## Crystals of space group P3m1 that contain carbon, calculated lattice parameter a and formation energy

This table holds calculated lattice parameter a and formation energy for 12 crystals of space group P3m1 that contain carbon. The calculations used PBE and were run in GPAW 26.7.0.

| crystal | a (Å) | formation energy (eV/atom) |
|---|---|---|
| VW2Mo3C6 | 2.9074 | -0.1895 |
| NbW2Mo3C6 | 2.9347 | -0.2049 |
| TaW2Mo3C6 | 2.9355 | -0.2091 |
| HfW2Mo3C6 | 2.9550 | -0.1661 |
| TiTaCN | 3.0614 | -0.8082 |
| Ti3Nb3Al2C4 | 3.1009 | -0.7466 |
| Ti2NbAlC2 | 3.1068 | -0.7743 |
| TiTaNb2C2 | 3.1103 | -0.6009 |
| Ta3Nb3C4 | 3.1425 | -0.6343 |
| Si3PbC4 | 3.2524 | 0.3678 |
| ZrHf2C2N | 3.2810 | -1.2758 |
| TaC | 3.4652 | -0.0938 |

We find no clear trend of the lattice parameter a with the formation energy in this set. Consider VW2Mo3C6 2.9074 Å, NbW2Mo3C6 2.9347 Å, TaW2Mo3C6 2.9355 Å. Only one element differs, moving down a group, and the lattice parameter a rises throughout.

Whether every crystal here can be made is not shown by these calculations. Some are known only on paper.